Here you find 18 crystals that contain magnesium, each with its volume per atom and density. These numbers come from PBE calculations run in the unnamed code.

```
crystal     structure  volume per atom (Å³)  density (g/cm³)
MgO3       Cu3Au type                  9.68             3.10
Mg2Cd3O5       I4/mmm                 12.26             6.31
MgBe2SO2       P4/mmm                 13.07             2.25
Mg2Si3N          P3m1                 16.08             2.53
MgZn5S6          P3m1                 20.64             3.64
MgH2             Cmme                 20.80             0.70
Mg3Sn2N2         P4mm                 21.04             3.82
Mg2CdSe3       I4/mmm                 21.91             5.03
Mg2ZnS3        Cmc2_1                 22.11             2.63
MgS          P4_12_12                 22.41             2.09
KMgPd3         P4/mmm                 22.78             5.58
MgZn3Se3S      Pmn2_1                 23.46             4.33
MgB2Te4        P6/mmm                 23.91             5.52
MgBe2Te3           Cm                 26.21             4.49
BaMg6Cd          Amm2                 27.65             2.97
MgHgSe2         P-4m2                 28.70             5.54
Mg3BeS           P4mm                 29.76             1.27
Mg5NiTe6        P-4m2                 32.38             4.04
```

Of all crystals here, MgH2 comes out with the lowest density, 0.70 g/cm³. At the other end is Mg2Cd3O5, with 6.31 g/cm³. In this table, the volume per atom and the density show no clear relation. Density equals mean atomic mass over volume per atom. If the mass is given in u and the volume in Å³, a factor of 1.6605 converts the ratio to g/cm³.